In this section I turn to 8 crystals of four elements. Their density, volume per atom and minimum direct gap, as listed below, come from calculations with PBE+D3(BJ) that I carried out in the unnamed plane-wave code.

```
crystal	structure	density (g/cm³)	volume per atom (Å³)	minimum direct gap (eV)
BiSb3Te5Se	R3m	6.91	31.03	0.2
BiSb3Te3S3	R3m	6.29	27.83	0.4
Ba2LaNbO6	C2/m	6.21	16.10	3.3
Sc3BiTe5Se	Cm	6.21	28.39	0.5
Li3AgAuH5	Imm2	5.96	9.22	1.2
MgHgH3F	Amm2	5.73	11.92	0.7
GaIn3Te2Se2	P3m1	5.55	30.97	0.2
GaInTeSe	Cm	5.35	30.37	0.3
```

Looking down the table, I see that the crystals with a larger minimum direct gap mostly show a smaller volume per atom. A counterexample: Ba2LaNbO6 (minimum direct gap 3.3 eV, volume per atom 16.10 Å³) and Li3AgAuH5 (minimum direct gap 1.2 eV, volume per atom 9.22 Å³). The minimum direct gap of Ba2LaNbO6 is larger, yet its volume per atom is larger. Averaged over the 5 crystals that contain tellurium, the volume per atom is 29.72 Å³. For the remaining crystals the mean is 12.41 Å³.